# Crystals that contain lead: Young's modulus, elastic constant C33, bulk modulus and mean nearest-neighbour distance

Entries: 12 crystals that contain lead. For each, Young's modulus, elastic constant C33, bulk modulus and mean nearest-neighbour distance as calculated with SevenNet-l3i5 (SevenNet 0.13.0).

```
crystal,structure,Young's modulus (GPa),C33 (GPa),bulk modulus (GPa),mean nearest-neighbour distance (Å)
Y6SnPb,P4/mmm,35.14,59.5,46,3.4043
Ge3Pb,P3m1,37.52,80.7,50,2.5790
Na2PbO2,I4/mmm,45.82,103.8,30,2.2502
CdFeCoPb,P4mm,52.36,109.3,96,2.7464
Si6SnPb,P-42m,68.51,79.0,56,2.4819
SrPbF4,R-3m,75.29,102.8,66,2.5441
CaPbF4,R-3m,75.33,113.6,69,2.4234
CdPbSb4O12,P-31m,111.03,102.1,97,2.0731
ZrAl2PbO6,P-3m1,132.17,284.5,143,1.9460
HfAl2PbO6,P-3m1,142.25,286.0,147,1.9423
HfSnPb2O6,R3m,162.53,188.0,119,2.1450
Ti2SnPb3O9,P-3m1,183.95,191.0,121,2.1109
```

In most rows a higher Young's modulus goes with a smaller mean nearest-neighbour distance. Counterexample: Young's modulus of SrPbF4 is higher than that of Na2PbO2 (75.29 GPa, 45.82 GPa), yet the mean nearest-neighbour distance of SrPbF4 is larger (2.5441 Å, 2.2502 Å). The largest mean nearest-neighbour distance belongs to Y6SnPb (3.4043 Å) and the smallest to HfAl2PbO6 (1.9423 Å).